Listed: change in volume per atom and distance to the site's neighbours of 11 point defects in crystals that contain nickel, computed with EAM in LAMMPS.

```
crystal   crystal structure                      defect  change in volume (%)  mean distance to neighbours (Å)
FeNi3            Cu3Au type                      25% Ti                  2.03                           2.5615
Fe3Ni13               P-6m2  Au-doped, cell of 48 atoms                  1.00                           2.5520
FeCoNi                 Imm2  Al-doped, cell of 27 atoms                  1.56                           2.5592
Ni                      fcc  Mo-doped, cell of 27 atoms                  1.23                           2.5249
Zr2Ni                I4/mcm                      25% Pt                  4.82                           2.8043
FeNi6Pt              P4/mmm                    4.17% Au                  1.84                           2.5934
Ni3Pd            Cu3Au type                    4.17% Au                  1.67                           2.6275
Fe2CoNi                Pmmm                      25% Pt                  0.47                           2.5475
FeCoNiPt               Pmmm                    12.5% Cu                  0.01                           2.5615
NiCu                WC type  Fe-doped, cell of 36 atoms                  0.29                           2.5372
Ta2Ni                I4/mcm  Pt-doped, cell of 24 atoms                  1.84                           2.6637
```

The largest distance to the site's neighbours is found for Zr2Ni with 25% Pt (2.8043 Å), the smallest for Mo-doped Ni (2.5249 Å). Where the distance to the site's neighbours is larger, the change in volume per atom is usually larger as well. Against this trend, the change in volume per atom of FeCoNiPt with 12.5% Cu (0.01 %) is smaller than that of Mo-doped Ni (1.23 %), even though the distance to the site's neighbours of FeCoNiPt with 12.5% Cu (2.5615 Å) is larger than that of Mo-doped Ni (2.5249 Å).